Below are calculated maximum zone-centre phonon frequency without LO shift, density and elastic constant C44 for 9 crystals that contain gold. The values come from MACE-MPA-0 calculations run in MACE 0.3.16.

```
crystal                max. phonon at Γ, no LO shift (cm⁻¹)  density (g/cm³)  C44 (GPa)
Cu2Ag3AuSn2 (R3m)                                       146             10.3          3
Au3Pd3Sn2 (P-6m2)                                       143             13.2         15
Au2SnBi (P-6m2)                                         134             11.9         16
MnNiAuGe (F-43m)                                        173             10.6         20
MgAlAu (half-Heusler)                                   245              6.8         24
MgAlAu2 (P6_3/mmc)                                      269             10.1         30
MgBe4Au3 (R3)                                           443             10.3         30
NiAuSn2 (P-31m)                                         211              9.9         32
Mn4Zn3Au (P4/mmm)                                       211              8.7         90
```

Where the density is higher, the elastic constant C44 is usually lower. Compare Au2SnBi and Cu2Ag3AuSn2: density 11.9 g/cm³ and 10.3 g/cm³, elastic constant C44 16 GPa and 3 GPa. Despite the higher density, Au2SnBi has the higher elastic constant C44. NiAuSn2 and MgAlAu also depart from the trend. The density of NiAuSn2 is higher, 9.9 g/cm³ compared with 6.8 g/cm³, but its elastic constant C44 of 32 GPa is higher than the 24 GPa of MgAlAu.